**Effective hole mass and minimum direct gap of crystals of space group P3m1, calculated values**

Calculations with PBEsol in GPAW 26.7.0 supply the effective hole mass and minimum direct gap of the 17 crystals of space group P3m1 shown below. Structural relaxation preceded these calculations and was carried out with r2SCAN. The mean atomic mass is not a result of the calculations. It follows directly from the chemical formula.

```
crystal      hole mass (mₑ)  mean atomic mass (u)  minimum direct gap (eV)
GaInN2                0.140                  53.1                    0.308
Zn2TeSe               0.226                  84.3                    0.442
MgCd3Te2Se2           0.227                  96.8                    0.432
ZnCd2HgS4             0.242                  77.4                    0.579
Al3SbAsP              0.245                  51.4                    0.653
B3SbAsP               0.248                  43.3                    1.533
BeCd2Se3              0.257                  78.5                    0.791
ZnBeTe2               0.295                  82.4                    1.876
BeCd2SeS2             0.300                  62.8                    0.814
Zn2BeSeS2             0.352                  47.1                    1.875
InBN2                 0.379                  38.4                    0.880
Zn2BeS3               0.424                  39.3                    2.667
Zn3BeS4               0.480                  41.7                    2.477
BePb2SeS2             0.581                  94.4                    1.186
BaTiS3                0.880                  56.3                    0.794
YAlO3                 1.293                  32.8                    2.921
Si2GePbO8             2.723                  38.7                    1.375
```

Taken as a whole, the table shows a larger effective hole mass for crystals whose minimum direct gap is larger. An exception is found in ZnBeTe2 and BaTiS3. The minimum direct gap of ZnBeTe2 is larger (1.876 eV against 0.794 eV), but its effective hole mass, at 0.295 mₑ, is smaller than that of BaTiS3, at 0.880 mₑ. An additional case of this kind is given by Zn2BeS3 and Si2GePbO8, for which the larger minimum direct gap belongs to Zn2BeS3 (2.667 eV, compared with 1.375 eV for Si2GePbO8), whereas the effective hole mass of Zn2BeS3 is smaller (0.424 mₑ, compared with 2.723 mₑ). The effective hole mass ranges from 0.140 mₑ for GaInN2 to 2.723 mₑ for Si2GePbO8.